The following table gives calculated values of ionisation energy, electron affinity and minimum direct gap for 9 films that contain fluorine. All calculations used LDA and were run in CP2K 2026.2. The crystal structures were relaxed beforehand with PBEsol.

```
crystal,crystal structure,film,ionisation energy (eV),electron affinity (eV),minimum direct gap (eV)
Si3SnF(100),–,"13 Å, H-capped, F at the surface",7.101,6.35,0.791
Cs2InAgF6(110),Fm-3m,12.7 Å,6.304,4.44,1.894
KBrF6(11-20),R-3,7.6 Å,9.104,5.25,3.883
CsBrF(110),I4/mmm,12.1 Å,5.827,3.36,2.501
NaTlGeF6(110),F-43m,8.8 Å,7.929,2.82,5.203
KF(110),rock salt,20.6 Å,5.909,1.03,4.876
CsHClF(010),Ima2,3.4 Å,6.513,1.71,4.834
AgHF2(11-20),R-3m,5.5 Å,6.218,4.47,1.746
CdF2(110),fluorite,15.2 Å,7.770,5.20,2.798
```

A larger electron affinity mostly goes with a smaller minimum direct gap in this table. Compare KBrF6(11-20) and Cs2InAgF6(110): the electron affinity is 5.25 eV for KBrF6(11-20) and 4.44 eV for Cs2InAgF6(110), so KBrF6(11-20) has the larger electron affinity. Its minimum direct gap, however, is larger: 3.883 eV against 1.894 eV. The electron affinity ranges from 1.03 eV for KF(110) to 6.35 eV for Si3SnF(100).